For 12 crystals of space group Fdd2, we calculated the maximum atomic spin moment and formation energy. The calculations used PBE+U and were carried out in VASP.

```
crystal     max. spin moment of an atom (μB)  formation energy (eV/atom)
SrCrOF4                                 2.21                       -3.16
Gd2Al2Ga                                7.05                       -0.47
Li2CoGe2O6                              2.69                       -2.10
Li2CoC2O6                               2.72                       -1.98
BaMnOF4                                 2.89                       -3.04
K2NiC2O6                                1.78                       -1.91
KTi2VF10                                2.69                       -3.53
V2MnAs2O10                              4.68                       -2.03
BaVOF4                                  1.07                       -3.48
SrEu2As4                                6.73                       -0.97
Mn2Os2O9                                4.48                       -1.52
K3Fe2O4                                 4.15                       -1.64
```

The maximum atomic spin moment is largest for Gd2Al2Ga (7.05 μB) and smallest for BaVOF4 (1.07 μB). In most cases, the crystals with the larger maximum atomic spin moment also show the higher formation energy. Compare BaMnOF4 with K2NiC2O6. The maximum atomic spin moment is 2.89 μB for BaMnOF4 and 1.78 μB for K2NiC2O6. The formation energy is -3.04 eV/atom for BaMnOF4 and -1.91 eV/atom for K2NiC2O6. So BaMnOF4 has the larger maximum atomic spin moment but the lower formation energy. The maximum atomic spin moment of Li2CoC2O6 is 2.72 μB, and that of KTi2VF10 is 2.69 μB. These are nearly the same. The formation energy, -1.98 eV/atom against -3.53 eV/atom, is clearly not. Among the crystals, 9 contain oxygen. Their mean maximum atomic spin moment is 2.96 μB, compared with 5.49 μB for the others. These results say nothing about whether each crystal can be made. Some of them are purely theoretical.